# Computed density, Young's modulus, elastic constant C12 and elastic constant C44 of selected crystals that contain strontium

For 15 crystals that contain strontium, the density, Young's modulus, elastic constant C12 and elastic constant C44 were computed with CHGNet 0.3.0, using the chgnet package. The results are given in the table.

| crystal | structure | density (g/cm³) | Young's modulus (GPa) | C12 (GPa) | C44 (GPa) |
|---|---|---|---|---|---|
| SrTiAl2O6 | P4/mmm | 4.7 | 247.5 | 122 | 83.18 |
| SrRuO3 | cubic perovskite | 6.2 | 121.5 | 121 | 40.16 |
| SrCaAl2O6 | P4/mmm | 4.2 | 133.1 | 111 | 41.29 |
| SrNbO3 | cubic perovskite | 5.6 | 146.1 | 100 | 37.85 |
| Sr2TiMnO6 | P4/mmm | 5.2 | 185.6 | 95 | 78.62 |
| Sr2ScVO6 | I4/m | 4.8 | 176.6 | 95 | 69.61 |
| Sr3HfNb2O9 | P4/mmm | 6.1 | 141.7 | 89 | 34.06 |
| SrZrO3 | cubic perovskite | 5.1 | 164.6 | 81 | 44.70 |
| Sr2MnSnO6 | P4/mmm | 5.7 | 162.3 | 79 | 59.20 |
| Sr2HfMnO6 | P4/mmm | 6.4 | 177.7 | 74 | 59.32 |
| Sr3CoIrO6 | R-3c | 6.6 | 80.9 | 71 | 26.46 |
| SrFeCO2 | P4/mmm | 5.1 | 127.2 | 50 | 33.58 |
| Sr3PbO | Pm-3m | 5.7 | 44.2 | 38 | 14.53 |
| Sr3BiN | Pm-3m | 5.6 | 20.9 | 26 | 6.34 |
| Sr3BiAs | Pm-3m | 4.6 | 26.8 | 7 | 3.87 |

Crystals with a higher Young's modulus mostly have a higher elastic constant C44 as well, though this is a tendency and not a strict rule. The trend does not hold for SrNbO3 and SrCaAl2O6. The Young's modulus is 146.1 GPa for SrNbO3 and 133.1 GPa for SrCaAl2O6, while the elastic constant C44 is 37.85 GPa and 41.29 GPa respectively, so the elastic constant C44 of SrNbO3 is lower. The elastic constant C44 is highest for SrTiAl2O6 (83.18 GPa) and lowest for Sr3BiAs (3.87 GPa).